**Germanium-doped crystals that contain selenium: substitution energy and change in volume per atom from calculations**

For 15 germanium-doped crystals that contain selenium we calculated the substitution energy and change in volume per atom with PET-OMat-S+D3(BJ) in UPET, and the table collects the results.

| crystal | crystal structure | defect | substitution energy (eV) | change in volume (%) |
|---|---|---|---|---|
| Sb4Te3Se3 | P-1 | Ge-doped, cell of 30 atoms | -0.1 | -1.519 |
| Sb2Te2Se | R3m | Ge-doped, cell of 35 atoms | 0.0 | -1.230 |
| BiSbSe3 | R3m | Ge-doped, cell of 35 atoms | 0.2 | -1.258 |
| BiSbTe2Se | Cm | Ge-doped, cell of 30 atoms | 0.3 | -2.095 |
| InBi3Se6 | Cm | Ge-doped, cell of 30 atoms | 0.5 | -2.040 |
| GaIn3Te2Se2 | P3m1 | Ge-doped, cell of 32 atoms | 0.7 | -1.463 |
| GaInTeSe | P3m1 | Ge-doped, cell of 32 atoms | 0.9 | 0.022 |
| Al3Tl3TeSe5 | Cm | Ge-doped, cell of 36 atoms | 1.1 | 0.029 |
| Ga3InTe2Se2 | P3m1 | Ge-doped, cell of 32 atoms | 1.2 | 0.468 |
| Ga8Se7S | Cm | Ge-doped, cell of 32 atoms | 1.2 | -0.045 |
| Ga4Te2SeS | P3m1 | Ge-doped, cell of 32 atoms | 1.3 | 0.763 |
| Al2TeSe | P3m1 | Ge-doped, cell of 32 atoms | 1.3 | -0.063 |
| AlGaIn2Se3S | P3m1 | Ge-doped, cell of 32 atoms | 1.6 | 1.378 |
| MgSe | zinc blende | Ge-doped, cell of 54 atoms | 2.8 | 0.815 |
| WSe2 | P6_3/mmc | Ge-doped, cell of 54 atoms | 3.4 | 0.804 |

If you sort by change in volume per atom, the substitution energy tends to climb along with it. It is a tendency, not a strict rule. Ge-doped Sb2Te2Se and Ge-doped InBi3Se6 go against the trend. Ge-doped Sb2Te2Se has the larger change in volume per atom of the two (-1.230 % versus -2.040 %), but its substitution energy of 0.0 eV is lower than the 0.5 eV we get for Ge-doped InBi3Se6. Of all the crystals here, Ge-doped WSe2 has the highest substitution energy, at 3.4 eV, and Ge-doped Sb4Te3Se3 has the lowest, at -0.1 eV. For the 4 crystals that contain antimony, the substitution energy averages 0.1 eV, compared with 1.5 eV for the remaining ones.

The defects are neutral, and their energies are for atoms exchanged with the pure elements.